For each of 18 crystals of space group R-3m, we calculated the elastic constant C12, elastic constant C33 and maximum zone-centre phonon frequency without LO shift with PET-OMat-S, using UPET.

| crystal | C12 (GPa) | C33 (GPa) | max. phonon at Γ, no LO shift (cm⁻¹) |
|---|---|---|---|
| Hf3TaC4 | 123 | 465.5 | 696 |
| Ni4Rh | 147 | 384.4 | 285 |
| HfCr4C5 | 138 | 356.7 | 668 |
| NbCrN2 | 237 | 353.9 | 602 |
| Hf2V4C5 | 192 | 318.4 | 735 |
| Mg2ZnCdO4 | 99 | 275.1 | 596 |
| NiCu4 | 112 | 272.4 | 269 |
| Ti2SiN | 119 | 265.1 | 587 |
| Co3Ni2Si10 | 121 | 243.7 | 382 |
| AuIrTe2 | 46 | 214.4 | 216 |
| Zr2FeAu3 | 122 | 208.3 | 276 |
| LaPd2Si | 86 | 111.5 | 276 |
| Li4InAgSi2 | 31 | 104.2 | 375 |
| KAsS2 | 21 | 83.0 | 269 |
| CaPt4O8 | 287 | 66.4 | 536 |
| GaPb6Bi | 32 | 33.8 | 63 |
| K3NaCuCl6 | 14 | 26.1 | 204 |
| CaMnI2F2 | 5 | 22.0 | 420 |

There is a general trend for the elastic constant C33 and the elastic constant C12 to rise together, although it does not hold for every crystal. The rule does not hold for every pair. Although Mg2ZnCdO4 has the higher elastic constant C33 (275.1 GPa, compared with 66.4 GPa for CaPt4O8), its elastic constant C12 of 99 GPa is lower than the 287 GPa of CaPt4O8. CaMnI2F2 and CaPt4O8 mark the lower and upper limits of the elastic constant C12, with 5 GPa and 287 GPa respectively.